For each of 10 crystals of space group Pm that contain sulfur, the formation energy, lattice parameter b and density were calculated with PBE+D3(BJ) in VASP 6.6.1 and entered in the table below.

| crystal | formation energy (eV/atom) | b (Å) | density (g/cm³) |
|---|---|---|---|
| Sb4Se3S3 | -0.3190 | 3.914 | 5.483 |
| Hf4TeSe6S | -1.3098 | 3.715 | 7.606 |
| Ti3MoTe3Se4S | -0.7741 | 3.379 | 6.211 |
| Mo4Te2Se5S | -0.5949 | 3.315 | 7.213 |
| Mo4Te3Se2S3 | -0.6356 | 3.313 | 6.874 |
| Ta2NbWSe2S6 | -1.0111 | 3.292 | 7.141 |
| Nb2W2SeS7 | -1.0013 | 3.242 | 6.481 |
| WMo3Se2S6 | -0.9050 | 3.183 | 6.337 |
| V2Mo2SeS7 | -0.9572 | 3.161 | 4.819 |
| ReMoS4 | -0.7051 | 3.115 | 6.672 |

Ordering the crystals by formation energy does not bring the density into any recognisable order. Calculations of this kind do not show whether all of these crystals can be made, and some of them exist only on paper.